The table lists the transverse speed of sound, bulk modulus, longitudinal speed of sound and volume per atom of 6 crystals that contain titanium, which we calculate with MEAM in LAMMPS.

| crystal | structure | transverse speed of sound (km/s) | bulk modulus (GPa) | longitudinal speed of sound (km/s) | volume per atom (Å³) |
|---|---|---|---|---|---|
| Ti7V | P-6m2 | 3.00 | 113.13 | 6.01 | 17.1 |
| TiV | R-3m | 2.24 | 109.20 | 5.34 | 16.4 |
| TiAl4Ni | Amm2 | 3.50 | 126.79 | 6.96 | 15.0 |
| Ti3Ni5 | Amm2 | 2.88 | 139.08 | 5.54 | 12.8 |
| TiCo | CsCl type | 3.94 | 176.49 | 6.75 | 12.5 |
| Ti5Co11 | P4mm | 2.98 | 182.57 | 5.96 | 12.0 |

The bulk modulus and the volume per atom tend to run in opposite directions: where the bulk modulus is higher, the volume per atom is usually smaller. Ti7V departs from this tendency. Its bulk modulus is higher than that of TiV (113.13 GPa against 109.20 GPa), but its volume per atom is larger (17.1 Å³ against 16.4 Å³).